**Calculated band gaps for crystals of three elements**

Listed here are 7 crystals of three elements with their band gaps, as calculated with G0W0@PBE in VASP. The structures used here had been relaxed beforehand with PBE, not with the method of the calculations themselves. Unlike the other columns, the mean atomic mass comes from the formula and not from any calculation.

```
crystal           mean atomic mass (u)  band gap (eV)
RbClO4 (F-43m)                      31           8.44
NaLiCl2 (P4/mmm)                    25           8.07
LiPN2 (I-42d)                       16           5.28
Sc2SO2 (I4/mmm)                     31           3.29
Ba4TeSe3 (Pm-3m)                   114           2.92
MgZn3O4 (Pmm2)                      36           2.29
Ga2SbP (P-4m2)                      73           0.73
```

I see a general tendency for the band gap to be smaller in crystals whose mean atomic mass is higher. The tendency does not hold for RbClO4 and LiPN2: with 31 u the mean atomic mass of RbClO4 is higher than the 16 u of LiPN2, while the band gap of RbClO4, 8.44 eV, is larger than that of LiPN2, 5.28 eV. Of the crystals listed, RbClO4 has the largest band gap, 8.44 eV, and Ga2SbP the smallest, 0.73 eV.